The following values of the shear modulus and transverse speed of sound refer to 8 crystals of space group Cm and were obtained from PET-OMat-S calculations performed with UPET. No calculation enters the mean atomic mass, which is determined by the formula of each crystal.

```
crystal        shear modulus (GPa)  transverse speed of sound (km/s)  mean atomic mass (u)
Hf5PCN3                     123.33                               3.2                  97.7
Y3Al5N8                      53.39                               3.6                  32.1
ScAlInBP4                    40.05                               3.4                  40.2
Si4Ge4SnPbC2                 38.59                               2.7                  62.7
Al6Sb3As2P                   32.31                               2.9                  59.0
Si3Ge2Pb3C4                  28.14                               2.0                  74.9
Zn2Hg3Se2S3                  20.16                               1.8                  98.7
Ba4Y2ScGaSe10                16.42                               1.8                  90.6
```

- The highest shear modulus in the table belongs to Hf5PCN3 (123.33 GPa), the lowest to Ba4Y2ScGaSe10 (16.42 GPa).
- Crystals with a higher transverse speed of sound tend, on the whole, to have a higher shear modulus as well.
- Y3Al5N8 and Hf5PCN3 illustrate that the relation is not strict: Y3Al5N8 has the higher transverse speed of sound of the two (3.6 km/s against 3.2 km/s), yet the lower shear modulus (53.39 GPa against 123.33 GPa).

The calculations do not show that every one of these crystals can be produced, and a number of them are purely hypothetical.